**Density of states near the Fermi level and formation energy for a set of crystals of space group R-3m**

We consider 8 crystals of space group R-3m. Their density of states near the Fermi level and formation energy, given in the table, are results of r2SCAN calculations carried out in VASP. The mean atomic mass in the table is not a result of the calculations. It follows directly from the chemical formula.

| crystal | DOS within 0.2 eV of the Fermi level (states/eV per atom) | formation energy (eV/atom) | mean atomic mass (u) |
|---|---|---|---|
| MnB2 | 0.5 | -0.175 | 25.5 |
| Si7Ge | 0.4 | 0.006 | 33.7 |
| Ta4NbC5 | 0.3 | -0.720 | 87.7 |
| LiMoC2 | 0.3 | 0.496 | 31.7 |
| CoRuSi4 | 0.3 | -0.338 | 45.4 |
| YZrN2 | 0.2 | -2.035 | 52.0 |
| Sb2Se3 | 0.2 | 0.123 | 96.1 |
| BaHfAs2 | 0.1 | -1.281 | 116.4 |

The density of states near the Fermi level is highest for MnB2, which reaches 0.5 states/eV per atom, and lowest for BaHfAs2, which has 0.1 states/eV per atom. On the whole, crystals with a higher density of states near the Fermi level have a lower mean atomic mass. Consider, as a counterexample, Si7Ge and LiMoC2. The density of states near the Fermi level is 0.4 states/eV per atom for Si7Ge and 0.3 states/eV per atom for LiMoC2, whereas the mean atomic mass is 33.7 u and 31.7 u, so the mean atomic mass of Si7Ge is higher despite its higher density of states near the Fermi level.